**Tabulated elastic constant C12, effective electron mass, elastic constant C11 and effective hole mass for crystals of two elements**

The table below lists the elastic constant C12, effective electron mass, elastic constant C11 and effective hole mass of 6 crystals of two elements. All values were calculated with PBE+D3 using SIESTA 5.4.2.

| crystal | structure | C12 (GPa) | electron mass (mₑ) | C11 (GPa) | hole mass (mₑ) |
|---|---|---|---|---|---|
| GaAs | zinc blende | 48 | 0.02 | 107 | 0.1 |
| InP | zinc blende | 47 | 0.05 | 86 | 0.1 |
| ZnTe | zinc blende | 35 | 0.08 | 57 | 0.2 |
| AlN | wurtzite | 130 | 0.34 | 371 | 0.6 |
| MgTe | zinc blende | 31 | 0.17 | 44 | 0.4 |
| GaN | wurtzite | 123 | 0.16 | 334 | 0.4 |

Without a single exception, the sequence of the crystals by the elastic constant C11 is the same as their sequence by the elastic constant C12. The highest elastic constant C11 in the table is found for AlN (371 GPa), and the lowest elastic constant C11 for MgTe (44 GPa).